Below are 11 crystals of space group P-42m with their lattice parameter a, formation energy, density and maximum zone-centre phonon frequency without LO shift. Each value was calculated in UPET 0.3.1 with PET-OMat-S+D3(BJ).

| crystal | a (Å) | formation energy (eV/atom) | density (g/cm³) | max. phonon at Γ, no LO shift (cm⁻¹) |
|---|---|---|---|---|
| Ga5CuS8 | 5.1655 | -0.740 | 3.9 | 389.6 |
| Hg4TeSe2S | 6.2133 | -0.135 | 7.8 | 224.2 |
| CdHg3Br8 | 5.9450 | -0.768 | 5.6 | 183.3 |
| Zn4TeSe2S | 5.6985 | -0.613 | 5.2 | 275.2 |
| Hg4Te2SeS | 6.3106 | -0.115 | 7.7 | 219.5 |
| Mg4Te2SeS | 6.1011 | -1.056 | 3.4 | 310.4 |
| AlGa2BN4 | 4.2606 | -0.832 | 5.0 | 751.2 |
| Zn4Te2SeS | 5.8188 | -0.536 | 5.3 | 265.4 |
| Cd4Te2SeS | 6.2671 | -0.463 | 5.5 | 243.2 |
| CdHg3Cl8 | 5.9781 | -0.917 | 5.0 | 267.7 |
| CdHg3I8 | 6.2644 | -0.635 | 6.0 | 154.5 |

As a rule of thumb, a larger lattice parameter a comes with a lower maximum zone-centre phonon frequency without LO shift in this table. Some crystals do not follow it. One exception is Mg4Te2SeS. It has a larger lattice parameter a than Zn4Te2SeS (6.1011 Å against 5.8188 Å), but its maximum zone-centre phonon frequency without LO shift is higher (310.4 cm⁻¹ against 265.4 cm⁻¹). Among these crystals, the lattice parameter a of Hg4Te2SeS is largest, at 6.3106 Å. The lattice parameter a of AlGa2BN4 is smallest, at 4.2606 Å.